The table below lists the elastic constant C44, elastic constant C12 and Debye temperature of 16 crystals of space group R-3m, all calculated with LDA in SIESTA.

```
crystal	C44 (GPa)	C12 (GPa)	elastic Debye temperature (K)
LiAu3O2	7.22	112.31	102
HgSnS2	12.56	68.04	165
Ga2TeS	26.96	53.23	247
CsCd4P3	27.47	49.00	245
Ag3Au2	34.51	137.27	204
AlAg	35.08	108.68	288
CuPdO2	39.34	138.01	399
Sb	43.99	29.40	229
MgPbSe2	45.32	37.86	258
SrPbSe2	46.48	27.21	231
SrSi2	47.75	47.68	399
Pb2TeSe	50.06	26.41	200
Ge2SeS	77.46	29.20	383
In2CN	77.83	108.24	444
BaZrN2	88.64	82.79	506
ZrPbN2	91.09	87.74	458
```

By and large, the higher the elastic constant C44, the higher the Debye temperature. Pb2TeSe and AlAg go against this tendency. Pb2TeSe has the higher elastic constant C44 (50.06 GPa against 35.08 GPa), yet its Debye temperature is lower than that of AlAg: 200 K compared with 288 K. Among the 3 crystals that contain nitrogen, the mean elastic constant C44 is 85.85 GPa. For all the others it is 38.02 GPa. ZrPbN2 tops the list for elastic constant C44 with 91.09 GPa, while LiAu3O2 comes last with 7.22 GPa.